Calculations with PET-OMat-S in UPET 0.3.1 give the mean nearest-neighbour distance and surface energy of 7 films with (10-10) faces that contain rhodium, collected in the table.

| crystal | crystal structure | film | mean nearest-neighbour distance (Å) | surface energy (J/m²) |
|---|---|---|---|---|
| CoRh(10-10) | R-3m | 5.3 Å | 2.49 | 2.2 |
| RhTe2(10-10) | CdI2 type | 10.2 Å | 2.61 | 0.6 |
| Co2Rh(10-10) | CdI2 type | 9.0 Å | 2.43 | 2.3 |
| RhPb(10-10) | P6/mmm | 16.4 Å | 2.79 | 0.9 |
| PtRh(10-10) | R-3m | 3.9 Å | 2.63 | 2.0 |
| ThGaRh(10-10) | P-62m | 6.1 Å | 2.71 | 1.3 |
| RhB(10-10) | NiAs type | 5.8 Å | 2.04 | 2.2 |

The surface energy spans from 0.6 J/m² for RhTe2(10-10) to 2.3 J/m² for Co2Rh(10-10). Crystals with a larger mean nearest-neighbour distance tend to have a lower surface energy.

Compared with RhTe2(10-10), ThGaRh(10-10) has a larger mean nearest-neighbour distance, 2.71 Å against 2.61 Å, and nevertheless a higher surface energy, 1.3 J/m² against 0.6 J/m². Although RhTe2(10-10) and PtRh(10-10) share almost the same mean nearest-neighbour distance (2.61 Å, 2.63 Å), their surface energies differ clearly, at 0.6 J/m² and 2.0 J/m².